The following table collects calculated mean nearest-neighbour distance, density and lattice parameter b for 6 crystals of space group Pnma that contain tin. We obtain them with PET-OMAD-S in UPET. The formula alone fixes the mean atomic mass, so this column does not depend on the calculations.

```
crystal  mean atomic mass (u)  mean nearest-neighbour distance (Å)  density (g/cm³)  b (Å)
PdSn                    112.6                                2.655             9.90  3.900
SnS                      75.4                                2.625             5.39  3.980
SnSe                     98.8                                2.759             6.40  4.157
Rh2Sn                   108.2                                2.638            11.63  4.213
SrCaSn                   82.1                                3.249             4.06  5.146
Sr2Sn                    98.0                                3.338             4.46  5.350
```

In most cases, a crystal with a larger mean nearest-neighbour distance also shows a larger lattice parameter b. The tendency does not hold for PdSn and SnS. Although PdSn has a larger mean nearest-neighbour distance (2.655 Å against 2.625 Å), its lattice parameter b is smaller than that of SnS (3.900 Å against 3.980 Å). The smallest lattice parameter b belongs to PdSn (3.900 Å), the largest lattice parameter b to Sr2Sn (5.350 Å).